The table holds calculated mean nearest-neighbour distance and band gap. It covers 12 crystals with the cubic perovskite structure. The calculations used AM05 in SIESTA.

```
crystal	mean nearest-neighbour distance (Å)	band gap (eV)
CaTiO3	2.0823	1.839
RbMnF3	2.2939	2.924
HfPbO3	2.2327	2.389
PbZrO3	2.2496	2.304
BaTiO3	2.1549	1.732
BaTaO3	2.2079	0.000
LaAlO3	2.0479	3.418
RbCdBr3	2.9955	0.545
TiSnO3	2.1186	1.023
BaZrO3	2.2687	3.055
BaNbO3	2.2125	0.000
SrTiO3	2.1140	1.796
```

RbCdBr3 has the largest mean nearest-neighbour distance in the table, 2.9955 Å. LaAlO3 has the smallest mean nearest-neighbour distance, 2.0479 Å. Sorting by band gap gives no clear order in the mean nearest-neighbour distance. The mean nearest-neighbour distance increases step by step in CaTiO3 2.0823 Å, SrTiO3 2.1140 Å, BaTiO3 2.1549 Å. Only one element changes, down the group.